**Crystals of space group P-3m1: densities of states near the Fermi level**

For this exercise we computed the densities of states near the Fermi level of 10 crystals of space group P-3m1 with LDA, using Elk 10.4.9, and collected the results in the following table. The crystal structures used here had been relaxed beforehand with rev-vdW-DF2. The column with the mean atomic mass is derived from the formula and does not come from the calculations.

| crystal | mean atomic mass (u) | DOS within 0.2 eV of the Fermi level (states/eV per atom) |
|---|---|---|
| PbP | 119.1 | 0.6 |
| BSbAs2 | 70.6 | 0.4 |
| MoSnS4 | 57.1 | 0.2 |
| PdMoTe4 | 118.8 | 0.6 |
| PdReTe4 | 133.8 | 0.9 |
| TiMo2Se6 | 79.3 | 0.4 |
| Ga2Ge2S5 | 49.4 | 0.1 |
| Ga2Ge2Se5 | 75.5 | 0.2 |
| Ga2Ge2Te5 | 102.5 | 0.4 |
| MoSnTe4 | 120.8 | 0.8 |

If you plot the density of states near the Fermi level against the mean atomic mass, most points follow a rising trend, so a higher mean atomic mass usually means a higher density of states near the Fermi level. Not every pair follows the trend. Compare Ga2Ge2Se5 and BSbAs2: the mean atomic mass is 75.5 u for Ga2Ge2Se5 and 70.6 u for BSbAs2, while the density of states near the Fermi level is 0.2 states/eV per atom and 0.4 states/eV per atom, so here the density of states near the Fermi level is lower for the crystal whose mean atomic mass is higher.

If we follow one element down its group of the periodic table, keeping the rest fixed, the density of states near the Fermi level rises at each step: Ga2Ge2S5 0.1 states/eV per atom, Ga2Ge2Se5 0.2 states/eV per atom, Ga2Ge2Te5 0.4 states/eV per atom. Averaged over the 4 crystals that contain tellurium, the density of states near the Fermi level comes to 0.7 states/eV per atom, compared with 0.3 states/eV per atom for the rest of the table. Of all the crystals here, PdReTe4 has the highest density of states near the Fermi level (0.9 states/eV per atom), while Ga2Ge2S5 has the lowest (0.1 states/eV per atom).